**Data set on point defects in crystals that contain thallium: gap between filled and empty levels and defect formation energy**

In the table, 9 point defects in crystals that contain thallium are listed together with their gap between filled and empty levels and defect formation energy, obtained from PBEsol calculations performed in Quantum ESPRESSO 7.5.

```
crystal      crystal structure                                             defect  gap between filled and empty levels (eV)  defect formation energy (eV)
Ga2Tl2Te3Se               Fmm2         Te vacancy (site 2 of 2), cell of 31 atoms                                     0.232                           1.9
InTlSe2                 I4/mcm                Tl-on-In antisite, cell of 32 atoms                                     0.301                           1.0
GaTlAsP                    R3m                   H interstitial, cell of 29 atoms                                     0.000                           1.0
AlTlSeS                    R3m                Al-on-Se antisite, cell of 28 atoms                                     0.000                           3.0
InTlS2                    R-3m                       In vacancy, cell of 27 atoms                                     0.000                           4.2
Tl3IBr2                  P-6m2                   O interstitial, cell of 25 atoms                                     1.725                           0.4
AlTlF4                  I4/mcm                       Tl vacancy, cell of 23 atoms                                     0.000                           2.9
InTlN2                    P3m1  Tl-on-In antisite (site 2 of 2), cell of 32 atoms                                     0.000                           1.7
ZnGaTlO4                   R3m                       Tl vacancy, cell of 27 atoms                                     0.000                           6.2
```

The defect formation energies range from 0.4 eV for the O interstitial in Tl3IBr2 to 6.2 eV for the Tl vacancy in ZnGaTlO4. An inverse relation between gap between filled and empty levels and defect formation energy is observed: a larger gap between filled and empty levels mostly goes with a lower defect formation energy. Compare the Te vacancy in Ga2Tl2Te3Se and the H interstitial in GaTlAsP: the gap between filled and empty levels is larger for the Te vacancy in Ga2Tl2Te3Se (0.232 eV against 0.000 eV), whereas the defect formation energy of the Te vacancy in Ga2Tl2Te3Se is higher (1.9 eV against 1.0 eV). This does not follow the tendency.

The defects are neutral, and their energies refer to atoms exchanged with the pure elements.